### Transverse speed of sound, shear modulus, mean nearest-neighbour distance and longitudinal speed of sound of crystals that contain titanium

For 21 crystals that contain titanium, transverse speed of sound, shear modulus, mean nearest-neighbour distance and longitudinal speed of sound were calculated with MACE-MPA-0, using MACE 0.3.16. The table gives the results.

```
crystal       structure  transverse speed of sound (km/s)  shear modulus (GPa)  mean nearest-neighbour distance (Å)  longitudinal speed of sound (km/s)
TiSi2GeO8          Immm                               5.9                  161                                1.828                                 9.9
Ti3Al2MoN2         P3m1                               4.7                  111                                2.263                                 8.0
Y4HfTi2SnO14       C2/m                               4.1                   99                                2.065                                 7.4
HfTi2NbN4        P4/mmm                               3.9                  125                                2.142                                 7.2
ZrHf2Ti2N5         R-3m                               3.8                  134                                2.197                                 6.9
HfTiTa2Si8           Cm                               3.8                  108                                2.507                                 6.4
HfTiN2             C2/m                               3.7                  132                                2.162                                 6.6
Ti2TaNbO8          Pmmm                               3.6                   80                                2.004                                 7.1
Ti7VC4              R3m                               3.6                   61                                2.062                                 6.9
Ca2TiReO6         Fm-3m                               3.5                   70                                2.119                                 7.1
TiTaO4          P-42_1m                               3.3                   77                                1.991                                 6.5
TiSiPb2O6         Fm-3m                               3.2                   89                                2.045                                 6.0
TiNbN2             P3m1                               3.2                   56                                1.958                                 7.3
HfTiMo2N2            Pm                               3.0                   85                                2.094                                 6.0
TiNi5Si2B          Amm2                               3.0                   60                                2.220                                 6.2
TiTaAl3Co3         R-3m                               2.9                   63                                2.647                                 5.5
Hf2TiWO8           C222                               2.5                   44                                2.018                                 5.4
TiAl2W             Cmmm                               2.5                   46                                2.716                                 5.7
Hf2TiNbO8            P2                               2.4                   38                                2.022                                 5.6
BaTiS3              R3m                               2.1                   19                                2.506                                 4.4
TiAlAg             P3m1                               2.1                   26                                2.834                                 4.7
```

161 GPa for TiSi2GeO8 is the highest shear modulus listed. The lowest is 19 GPa, for BaTiS3. Shear modulus and transverse speed of sound tend to rise together. A higher shear modulus usually comes with a higher transverse speed of sound. Against the trend, HfTiMo2N2 has a higher shear modulus than Ti7VC4, 85 GPa against 61 GPa, and a transverse speed of sound that is lower, 3.0 km/s against 3.6 km/s. Averaged over the 6 crystals that contain nitrogen, the shear modulus comes to 107 GPa. Over the others it comes to 69 GPa.